**Sheets that contain sulfur: band gap and effective hole mass**

Below are 7 sheets that contain sulfur. For each, band gap and effective hole mass were computed with LDA in GPAW with local orbitals. r2SCAN+D3(BJ) was used for the relaxation that preceded these calculations.

```
crystal            form  band gap (eV)  hole mass (mₑ)
Hf2SnS6    single layer           0.89            0.33
Mo2SeS3    single layer           1.55            0.42
Sn2SeS3    single layer           1.04            0.44
W2TeSe2S   single layer           1.45            0.50
SnSeS          3 layers           0.61            0.69
MoS2           2 layers           1.11            1.03
GaIn3Se3S      2 layers           0.95            2.28
```

The effective hole mass does not follow the band gap in any clear way.